Calculations with PBE in Quantum ESPRESSO 7.5 were carried out for 9 crystals that contain nitrogen, and the resulting mean nearest-neighbour distance and density are tabulated below. The mean atomic mass is not a result of the calculations but follows directly from the chemical formula.

| crystal | structure | mean nearest-neighbour distance (Å) | density (g/cm³) | mean atomic mass (u) |
|---|---|---|---|---|
| KH2N | P2_1/m | 1.48 | 1.65 | 13.8 |
| K5I2N | P4/mmm | 3.23 | 2.56 | 57.9 |
| AlInAs2N4 | P3m1 | 2.02 | 5.13 | 43.5 |
| Ti7CN6 | R-3m | 2.12 | 5.29 | 30.8 |
| InAgIN | I2_12_12_1 | 2.34 | 6.02 | 90.9 |
| Ag3NO4 | P-43n | 1.77 | 6.42 | 50.2 |
| Tl12Br8NF | P4/m | 2.94 | 6.89 | 142.0 |
| MoN | I4/mmm | 2.08 | 7.54 | 55.0 |
| Hf3CN2 | Cmmm | 2.28 | 13.27 | 95.9 |

- The largest mean nearest-neighbour distance in the table is found for K5I2N, at 3.23 Å, and the smallest mean nearest-neighbour distance for KH2N, at 1.48 Å.
- If the crystals are compared pairwise, the one with the higher mean atomic mass mostly also has the larger mean nearest-neighbour distance.
- An exception to this is found in Ag3NO4 and Ti7CN6. The mean atomic mass of Ag3NO4 is higher (50.2 u against 30.8 u), yet its mean nearest-neighbour distance is smaller, at 1.77 Å compared with 2.12 Å.
- Another case of this kind is found when Hf3CN2 is compared with K5I2N. The higher mean atomic mass belongs to Hf3CN2 (95.9 u versus 57.9 u), but a mean nearest-neighbour distance of 2.28 Å is obtained for it, which is smaller than the 3.23 Å of K5I2N.